# Change in volume per atom, distance to the site's neighbours and substitution energy across point defects in crystals that contain antimony

For 8 point defects in crystals that contain antimony, change in volume per atom, distance to the site's neighbours and substitution energy were calculated with PBE+D3(BJ) using VASP. The results are tabulated below.

<table>
<tr><th>crystal</th><th>crystal structure</th><th>defect</th><th>change in volume (%)</th><th>mean distance to neighbours (Å)</th><th>substitution energy (eV)</th></tr>
<tr><td>SbSeI</td><td>Pnma</td><td>Bi-doped, cell of 24 atoms</td><td>1.91</td><td>3.0171</td><td>1.40</td></tr>
<tr><td>SbI4</td><td>Imma</td><td>Pb-doped, cell of 30 atoms</td><td>1.52</td><td>3.2172</td><td>−0.47</td></tr>
<tr><td>Bi2Sb4Te9</td><td>P-1</td><td>I-doped, cell of 30 atoms</td><td>0.92</td><td>3.2244</td><td>−0.21</td></tr>
<tr><td>SbBr3</td><td>R-3</td><td>Pb-doped, cell of 32 atoms</td><td>0.13</td><td>3.0174</td><td>0.09</td></tr>
<tr><td>Sb2AsS2</td><td>C2/m</td><td>Ge-doped, cell of 30 atoms</td><td>−0.13</td><td>2.6335</td><td>0.71</td></tr>
<tr><td>SbSBr</td><td>Pnma</td><td>P-doped, cell of 24 atoms</td><td>−0.35</td><td>2.6226</td><td>2.02</td></tr>
<tr><td>BiSb3Te6</td><td>R3m</td><td>Cl-doped, cell of 30 atoms</td><td>−0.41</td><td>2.9740</td><td>−0.40</td></tr>
<tr><td>Sb2TeSe2</td><td>R3m</td><td>P-doped, cell of 35 atoms</td><td>−1.67</td><td>2.6221</td><td>0.93</td></tr>
</table>

The distance to the site's neighbours is largest for I-doped Bi2Sb4Te9, at 3.2244 Å, and smallest for P-doped Sb2TeSe2, at 2.6221 Å. A larger distance to the site's neighbours generally goes with a larger change in volume per atom in this set. One exception is I-doped Bi2Sb4Te9 compared with Bi-doped SbSeI: its distance to the site's neighbours is larger (3.2244 Å against 3.0171 Å), but its change in volume per atom is smaller (0.92 % against 1.91 %). Similar distance to the site's neighbours does not mean similar change in volume per atom: Bi-doped SbSeI and Pb-doped SbBr3 have 3.0171 Å and 3.0174 Å, but 1.91 % and 0.13 %. The defects carry no charge, and atoms added or removed are taken from or given to the pure elements.